## Crystals that contain hafnium: effective hole mass and density

What follows is a table of 10 crystals that contain hafnium. The effective hole mass and density in it were calculated at the SCAN level with VASP 6.6.1. Keep in mind that calculations like these do not tell you whether all of these crystals can be made. Some of them exist only on paper.

```
crystal	hole mass (mₑ)	density (g/cm³)
HfSi2C3 (P6_3mc)	0.52	6.2
HfSiC2 (P3m1)	0.98	7.4
ZrHfTiGeO8 (I-4)	2.11	6.8
Mg4HfSiO8 (F-43m)	2.67	5.0
HfSn3O8 (P-42m)	1.31	8.2
Sr2HfO4 (I4/mmm)	1.51	6.6
HfGeO4 (P2_1/c)	1.82	8.1
HfSnO4 (P-4m2)	1.73	8.9
ZrHf2TiO8 (I-4)	1.63	8.0
HfTiPb2O6 (P4mm)	0.54	9.2
```

Density and effective hole mass don't seem to be connected in any obvious way here. Of all the entries, Mg4HfSiO8 has the lowest density (5.0 g/cm³), while HfTiPb2O6 has the highest (9.2 g/cm³). Splitting the table helps here: 3 crystals contain silicon, with a mean density of 6.2 g/cm³, while the others average 8.0 g/cm³.